# Table of minimum direct gaps for crystals that contain aluminium

We calculate the minimum direct gaps of 9 crystals that contain aluminium with PBE0, using PySCF, and collect the results in the table below. Before these calculations, another method, PBEsol, relaxed the structures. The formula alone fixes the mean atomic mass, so this column does not come from the calculations.

\begin{tabular}{lrr}
\hline
crystal & mean atomic mass (u) & minimum direct gap (eV) \\
\hline
Al2InP3 (Imm2) & 43.6 & 3.09 \\
InAlN2 (P3m1) & 42.5 & 2.77 \\
Al3SbAs2 (I-4m2) & 58.8 & 2.48 \\
AlInAsP (R3m) & 61.9 & 2.20 \\
AlB2SbP2 (P3m1) & 38.7 & 2.14 \\
Al2InSb3 (Imm2) & 89.0 & 2.14 \\
AlGa2As3 (P3m1) & 65.2 & 2.12 \\
AlIn2SbP2 (Imm2) & 73.4 & 1.63 \\
AlIn2Sb3 (P3m1) & 103.7 & 1.41 \\
\hline
\end{tabular}

The minimum direct gap is largest for Al2InP3, at 3.09 eV, and smallest for AlIn2Sb3, at 1.41 eV. You can see a tendency for the mean atomic mass to be lower where the minimum direct gap is larger. The tendency breaks for Al3SbAs2 and AlB2SbP2. With 2.48 eV against 2.14 eV, the minimum direct gap of Al3SbAs2 is larger, yet its mean atomic mass (58.8 u) is higher than that of AlB2SbP2 (38.7 u).